What follows is a set of 10 point defects in crystals that contain phosphorus, with the outward shift of the neighbours, gap between filled and empty levels and maximum shift of a host atom of each worked out by calculation with PBE in VASP 6.6.1.

| crystal | crystal structure | defect | mean outward shift of neighbours (Å) | gap between filled and empty levels (eV) | max. shift of a host atom (Å) |
|---|---|---|---|---|---|
| Al3Ga2As2P3 | Imm2 | Ga-on-Al antisite (site 2 of 2), cell of 30 atoms | 0.0 | 1.517 | 0.010 |
| Al4GaAs2P3 | Imm2 | As-on-P antisite (next to 4 Al), cell of 30 atoms | 0.1 | 1.455 | 0.071 |
| B2SbP | P3m1 | P-on-Sb antisite, cell of 36 atoms | -0.2 | 0.497 | 0.211 |
| AlGa2P3 | P3m1 | P-on-Al antisite, cell of 54 atoms | 0.0 | 0.401 | 0.068 |
| GaInP2 | P3m1 | P-on-Ga antisite, cell of 36 atoms | 0.0 | 0.276 | 0.170 |
| B2PN | P-4m2 | P vacancy, cell of 31 atoms | -0.3 | 0.000 | 0.435 |
| In6Sb2AsP3 | P3m1 | Sb-on-P antisite (site 2 of 3), cell of 36 atoms | 0.2 | 0.000 | 0.244 |
| In6P5N | C222 | In-on-P antisite (site 3 of 3), cell of 24 atoms | 0.1 | 0.000 | 0.184 |
| Ga3In2As2P3 | Cm | P vacancy (next to 1 Ga and 3 In), cell of 29 atoms | -0.2 | 0.000 | 0.436 |
| Al2Ga4As3P3 | Cm | As vacancy (next to 2 Al and 2 Ga), cell of 35 atoms | -0.2 | 0.000 | 0.427 |

As a loose trend, the maximum shift of a host atom is smaller in those crystals whose gap between filled and empty levels is larger. The comparison of the P-on-Sb antisite in B2SbP with the P-on-Ga antisite in GaInP2 goes against the trend. With 0.497 eV to 0.276 eV, the P-on-Sb antisite in B2SbP has the larger gap between filled and empty levels, but with 0.211 Å to 0.170 Å, its maximum shift of a host atom is the larger of the two. A mean gap between filled and empty levels of 0.843 eV for the 4 crystals that contain aluminium compares with 0.129 eV for all the others.